## Data for films that contain germanium: minimum direct gap, ionisation energy, surface energy and electron affinity

This table contains calculated minimum direct gap, ionisation energy, surface energy and electron affinity for 11 films that contain germanium. Method: PBE. Code: VASP.

```
crystal            crystal structure    film  minimum direct gap (eV)  ionisation energy (eV)  surface energy (J/m²)  electron affinity (eV)
CsRbGeF6(110)                  F-43m   6.4 Å                      6.0                    8.01                   0.12                   2.028
LiGeBO4(100)                     I-4   4.6 Å                      3.8                    6.93                   0.64                   3.170
GePb(110)                zinc blende   4.5 Å                      0.8                    4.31                   0.40                   4.003
GeSn2Te2Se(010)               P2_1/m   6.5 Å                      0.8                    4.64                   0.27                   4.042
GeSn4Te4Se(11-20)                R3m   6.6 Å                      0.6                    4.64                   0.30                   4.140
Si3Ge2C(100)                    Imm2   3.6 Å                      1.3                    4.98                   0.76                   4.166
Si3Ge5C2(010)                     Cm   7.3 Å                      0.4                    4.81                   0.83                   4.480
Al4GeO8(001)                    C2/m  22.8 Å                      2.0                    6.58                   1.41                   4.634
CdGeN2(11-20)                    R3m   6.7 Å                      0.5                    5.30                   0.55                   4.913
Ge2SiN4(010)                  P2_1/m   4.6 Å                      0.5                    6.00                   2.24                   5.505
TiGeO4(010)                     Cmmm   9.8 Å                      0.7                    7.44                   0.95                   6.716
```

TiGeO4(010) has the largest electron affinity in the table, 6.716 eV. The smallest is that of CsRbGeF6(110), 2.028 eV. The table shows a broad positive relation between electron affinity and surface energy: a larger electron affinity usually accompanies a higher surface energy. A deviation: GeSn4Te4Se(11-20) has electron affinity 4.140 eV and surface energy 0.30 J/m², while LiGeBO4(100) has electron affinity 3.170 eV and surface energy 0.64 J/m². Although the electron affinity of GeSn4Te4Se(11-20) is larger, its surface energy is lower. The tendency also fails for CdGeN2(11-20) relative to Si3Ge2C(100). With a larger electron affinity (4.913 eV against 4.166 eV), CdGeN2(11-20) has a surface energy of 0.55 J/m², which is lower than the 0.76 J/m² of Si3Ge2C(100).